### Table of formation energy, longitudinal speed of sound and Debye temperature for crystals that contain sulfur

SevenNet-l3i5 calculations in SevenNet 0.13.0 gave the formation energy, longitudinal speed of sound and Debye temperature listed here for 10 crystals that contain sulfur.

| crystal | structure | formation energy (eV/atom) | longitudinal speed of sound (km/s) | elastic Debye temperature (K) |
|---|---|---|---|---|
| Ge3SnTe2S2 | Pm | −0.1921 | 2.6 | 149 |
| GaHgSbS | R3m | −0.2156 | 3.0 | 178 |
| SnS2 | Fd-3m | −0.3742 | 3.9 | 252 |
| ZnHgS2 | P3m1 | −0.4346 | 3.7 | 210 |
| CdSnSeS | R3m | −0.4447 | 3.6 | 204 |
| ZnCd3Te2SeS | Pm | −0.5342 | 3.4 | 179 |
| AlWMo3S8 | R3m | −0.8211 | 4.6 | 247 |
| Hf2Sn2SeS7 | Cm | −0.9414 | 3.5 | 225 |
| Zr2SO3 | Pmn2_1 | −2.6517 | 6.2 | 420 |
| Ca2Zr2SO5 | Pmn2_1 | −2.9481 | 6.8 | 511 |

The formation energy ranged from −2.9481 eV/atom for Ca2Zr2SO5 to −0.1921 eV/atom for Ge3SnTe2S2. A tendency showed between Debye temperature and formation energy: as one rose, the other mostly fell. SnS2 and ZnCd3Te2SeS did not fit the tendency. SnS2 had the higher Debye temperature, 252 K against 179 K, and still the higher formation energy, −0.3742 eV/atom against −0.5342 eV/atom. Whether every crystal listed here can actually be made was not established by these calculations. Some are known only as calculated structures.